Point defects in crystals that contain phosphorus, calculated distance to the site's neighbours and change in volume per atom

For 9 point defects in crystals that contain phosphorus, distance to the site's neighbours and change in volume per atom were calculated with PBEsol using GPAW. The results are tabulated below.

```
crystal    crystal structure                                                                defect  mean distance to neighbours (Å)  change in volume (%)
Li3P                P6_3/mmc                        25% Ge, +2% biaxial strain in the (0001) plane                            2.737                 2.333
In5As2P3                  Cm                                                              11.1% Sn                            2.721                 1.913
Li5TiP3                 C2/c                                            Bi-doped, cell of 36 atoms                            2.686                 3.556
Al4As3P                 Pmm2                                            Sb-doped, cell of 32 atoms                            2.610                 1.499
In6AsP5                 C222                                                                20% Ge                            2.597                 1.946
NbP                     Imm2  Si-doped, +0.75% biaxial strain in the (100) plane, cell of 36 atoms                            2.564                 0.059
Li2ZnCdP2                R3m    Pd-doped, +2% biaxial strain in the (0001) plane, cell of 24 atoms                            2.490                -0.484
InB3P4                 P-4m2                                                              6.25% Se                            2.164                 1.272
AlBPN                   Pmm2                                                                 25% C                            1.644                 1.323
```

The distance to the site's neighbours ranges from 1.644 Å for AlBPN with 25% C to 2.737 Å for Li3P with 25% Ge. Where the distance to the site's neighbours is larger, the change in volume per atom is mostly larger as well.

The trend does not hold for Si-doped NbP and AlBPN with 25% C. With 2.564 Å against 1.644 Å, the distance to the site's neighbours of Si-doped NbP is larger, while its change in volume per atom, 0.059 % against 1.323 %, is smaller. The distance to the site's neighbours of In5As2P3 with 11.1% Sn (2.721 Å) is close to that of Bi-doped Li5TiP3 (2.686 Å), yet their change in volume per atom differs clearly, 1.913 % against 3.556 %.